### Degrees of spin polarisation near the Fermi level of crystals of three elements

Calculated with RPBE in SIESTA: degrees of spin polarisation near the Fermi level of 8 crystals of three elements. The mean atomic mass is not a calculated result. It follows from the formula.

| crystal | degree of spin polarisation (%) | mean atomic mass (u) |
|---|---|---|
| FeNiIr2 (P4/mmm) | 10 | 125 |
| BaCo2As2 (I4/mmm) | 30 | 81 |
| TiAl2Ag (Heusler) | 45 | 52 |
| InCoNi (P6_3/mmc) | 60 | 77 |
| CoPtSi (Pm) | 60 | 94 |
| FeCo2Ni (P4/mmm) | 75 | 58 |
| CoNiO2 (R-3m) | 100 | 37 |
| MnCoO2 (R-3m) | 100 | 36 |

Mostly, the mean atomic mass is lower in crystals whose degree of spin polarisation near the Fermi level is higher. The tendency does not always hold. For InCoNi, the degree of spin polarisation near the Fermi level is higher than for TiAl2Ag (60 % against 45 %), and still its mean atomic mass is higher (77 u against 52 u).